Table of Fermi velocities, crystals that contain platinum

Calculated values (WC, SIESTA 5.4.2) of the Fermi velocities are tabulated for 6 crystals that contain platinum. Geometries: relaxed earlier with r2SCAN. The column of mean atomic mass was obtained from the formula alone.

| crystal | mean atomic mass (u) | mean Fermi velocity (×10⁵ m/s) |
|---|---|---|
| Cu2AgPt (Pmm2) | 108 | 6.93 |
| VPt (Pmma) | 123 | 3.12 |
| MnFeNiPt (P4mm) | 91 | 2.22 |
| FeCoNiPt (P4mm) | 92 | 2.35 |
| TiFeNiPt (P4mm) | 89 | 2.88 |
| Pt3Rh (Cu3Au type) | 172 | 3.42 |

The Fermi velocity and the mean atomic mass tend to increase together. An exception is Cu2AgPt: its Fermi velocity is higher than that of VPt (6.93 ×10⁵ m/s against 3.12 ×10⁵ m/s), yet its mean atomic mass is lower (108 u against 123 u). Cu2AgPt has the highest Fermi velocity (6.93 ×10⁵ m/s) and MnFeNiPt the lowest Fermi velocity (2.22 ×10⁵ m/s).